The following table covers 12 crystals of space group P3m1. It shows their calculated band gap, mean nearest-neighbour distance and density, obtained with PBE+D3(BJ) in SIESTA. Unlike the other columns, the mean atomic mass was not computed. It is simply read off from the formula.

```
crystal,band gap (eV),mean nearest-neighbour distance (Å),density (g/cm³),mean atomic mass (u)
GaAlP2,1.51,2.3682,3.21,39.66
SrGaSiH,0.30,2.1114,4.21,46.61
AlGa3In2Sb6,0.00,2.6993,5.27,99.70
MgGeN2,0.00,1.8971,4.23,31.24
LuCuIN,1.32,2.1881,7.90,94.86
MgZnO2,1.89,1.9879,4.17,30.42
GaInSb2,0.00,2.7217,5.49,107.02
ZnCdTe2,0.85,2.7095,5.64,108.25
AlIn3As3N,0.00,2.3772,5.30,76.28
CdI2,2.26,3.0029,5.78,122.07
GaInP2,0.71,2.4403,4.40,61.62
Ga2In2TeSe3,0.00,2.6214,5.38,91.70
```

Although GaAlP2 and AlIn3As3N agree closely in mean nearest-neighbour distance (2.3682 Å against 2.3772 Å), they differ clearly in band gap. The values are 1.51 eV and 0.00 eV. We find no clear trend connecting mean nearest-neighbour distance and band gap for these crystals. For the band gap, a mean of 0.14 eV holds for the 5 crystals that contain indium, and a mean of 1.16 eV for the others.